In this exercise we work with 7 crystals that contain strontium, whose Debye temperature, shear modulus and formation energy were computed at the r2SCAN level in the unnamed plane-wave code.

| crystal | structure | elastic Debye temperature (K) | shear modulus (GPa) | formation energy (eV/atom) |
|---|---|---|---|---|
| SrCaO2 | P4/mmm | 529.0 | 68.31 | -3.05 |
| BaSrHf2O6 | Cmmm | 493.5 | 103.82 | -3.63 |
| Sr2LiRuO6 | I4/m | 393.2 | 38.25 | -2.08 |
| SrMgSi | P-6m2 | 330.8 | 25.66 | -0.32 |
| BaSrAsCl | P4/mmm | 239.2 | 22.76 | -1.94 |
| Ba2SrCaLi4Bi4 | C2/m | 213.7 | 23.75 | -1.01 |
| SrNiBr6 | R-3m | 134.6 | 6.85 | -1.16 |

As a rule, though not without exceptions, a higher formation energy goes with a lower Debye temperature in this table. SrMgSi runs against this trend. Its formation energy is higher than that of SrNiBr6 (-0.32 eV/atom against -1.16 eV/atom), yet its Debye temperature is higher (330.8 K against 134.6 K). Averaged over the 3 crystals that contain oxygen, the formation energy comes to -2.92 eV/atom, compared with -1.11 eV/atom for the rest.